Here I have collected density, mean nearest-neighbour distance, minimum optical phonon frequency and maximum zone-centre phonon frequency without LO shift for 8 crystals of space group R3m. All values were calculated with PET-OMat-S, using UPET.

| crystal | density (g/cm³) | mean nearest-neighbour distance (Å) | min. optical phonon at Γ (cm⁻¹) | max. phonon at Γ, no LO shift (cm⁻¹) |
|---|---|---|---|---|
| TaVMoC2 | 10.11 | 2.12 | 100.5 | 664 |
| AlBBiAs | 5.90 | 2.27 | 65.9 | 579 |
| Ge3Sn3C2 | 6.07 | 2.28 | 25.2 | 741 |
| Co2NiRuSi8 | 5.14 | 2.32 | 74.2 | 365 |
| In2Ni3PBr | 7.13 | 2.35 | 79.5 | 412 |
| La2ScAlN4 | 5.99 | 2.37 | −59.7 | 568 |
| AlIn4P4N | 4.47 | 2.42 | −84.3 | 504 |
| TaNb3Co8 | 10.19 | 2.51 | 20.9 | 356 |

The highest minimum optical phonon frequency in the table belongs to TaVMoC2 (100.5 cm⁻¹), the lowest to AlIn4P4N (−84.3 cm⁻¹). There is a tendency for the minimum optical phonon frequency to go down as the mean nearest-neighbour distance goes up, with some exceptions. For In2Ni3PBr and AlBBiAs the order is different: In2Ni3PBr has the larger mean nearest-neighbour distance (2.35 Å versus 2.27 Å), while its minimum optical phonon frequency (79.5 cm⁻¹) is higher than that of AlBBiAs (65.9 cm⁻¹). The 3 crystals that contain aluminium have a mean minimum optical phonon frequency of −26.0 cm⁻¹, the others one of 60.1 cm⁻¹.

Negative entries in the phonon frequency table are how imaginary frequencies are listed here. Where one appears, the structure is not stable in the form that was computed.